Table of density of states near the Fermi level and mean nearest-neighbour distance for films with (10-10) faces that contain germanium

Using VASP 6.6.1 with PBEsol, we calculated the density of states near the Fermi level and mean nearest-neighbour distance of 14 films with (10-10) faces that contain germanium. Here are the numbers.

```
crystal            crystal structure                     film  DOS within 0.2 eV of the Fermi level (states/eV per atom)  mean nearest-neighbour distance (Å)
Sc2CdAgGe2(10-10)                  –   8 Å, Cd at the surface                                                      0.716                               2.6937
Pd2Ge(10-10)                   P-62m                   17.3 Å                                                      0.265                               2.4955
In3Ni5Ge2(10-10)                   –   8 Å, Ge at the surface                                                      0.708                               2.5156
Rh7Ge2Pb5(10-10)                   –  11 Å, Ge at the surface                                                      0.587                               2.5901
Fe5Ge3Sn2(10-10)                   –   7 Å, Sn at the surface                                                      0.910                               2.4265
Fe5Ge3Pb2(10-10)                   –   7 Å, Pb at the surface                                                      0.901                               2.4463
Sc2ZnAgGe2(10-10)                  –   8 Å, Zn at the surface                                                      0.772                               2.6494
Sc2AgAuGe2(10-10)                  –   8 Å, Au at the surface                                                      0.512                               2.6547
ScAgGe(10-10)                  P-62m                    9.8 Å                                                      0.607                               2.6715
Pd6Si2Ge(10-10)                P-62m                    5.7 Å                                                      0.313                               2.3928
FeGe(10-10)                        –   7 Å, Ge at the surface                                                      0.864                               2.3858
Pt2Ge(10-10)                   P-62m                   11.8 Å                                                      0.315                               2.4756
Fe5Si2Ge3(10-10)                   –   7 Å, Si at the surface                                                      0.815                               2.3648
MnPdGe(10-10)                  P-62m                   10.2 Å                                                      0.470                               2.5342
```

Of all the crystals listed, Fe5Ge3Sn2(10-10) has the highest density of states near the Fermi level at 0.910 states/eV per atom, while Pd2Ge(10-10) has the lowest at 0.265 states/eV per atom. For this set of crystals, knowing the mean nearest-neighbour distance tells us little about the density of states near the Fermi level. The mean density of states near the Fermi level is 0.349 states/eV per atom for the group of 3 crystals that contain palladium, against 0.701 states/eV per atom outside that group.